## Distance to the site's neighbours and change in volume per atom calculated for point defects in crystals that contain germanium

The 8 point defects in crystals that contain germanium in the table below were treated with rev-vdW-DF2 in Quantum ESPRESSO 7.5, and their calculated distance to the site's neighbours and change in volume per atom are listed.

| crystal | crystal structure | defect | mean distance to neighbours (Å) | change in volume (%) |
|---|---|---|---|---|
| Ge4Se3S | Pm | 12.5% Sb | 2.8107 | 1.821 |
| Ti2Ge2Te5 | P-3m1 | 25% Al | 2.9017 | -0.140 |
| InGe2SbTe5 | P3m1 | 20% Bi | 2.7962 | -0.206 |
| GaGe2SbTe5 | P3m1 | 25% In | 3.0265 | 1.490 |
| KNaAl2Ge2 | P4mm | 25% Si | 2.5793 | -0.643 |
| La2GeI2 | R-3m | 25% Te | 3.1385 | -1.247 |
| Ge4TeSe2S | Pm | 12.5% Sb | 2.7583 | -0.204 |
| Ge2SeS | Pmn2_1 | 6.25% Li | 2.4256 | -0.635 |

Ge4Se3S with 12.5% Sb shows the largest change in volume per atom (1.821 %) and La2GeI2 with 25% Te the smallest (-1.247 %). We find no evident correlation between the distance to the site's neighbours and the change in volume per atom across these crystals. Ge4Se3S with 12.5% Sb and InGe2SbTe5 with 20% Bi are almost indistinguishable in distance to the site's neighbours (2.8107 Å against 2.7962 Å), yet their change in volume per atom differs substantially, being 1.821 % for Ge4Se3S with 12.5% Sb and -0.206 % for InGe2SbTe5 with 20% Bi.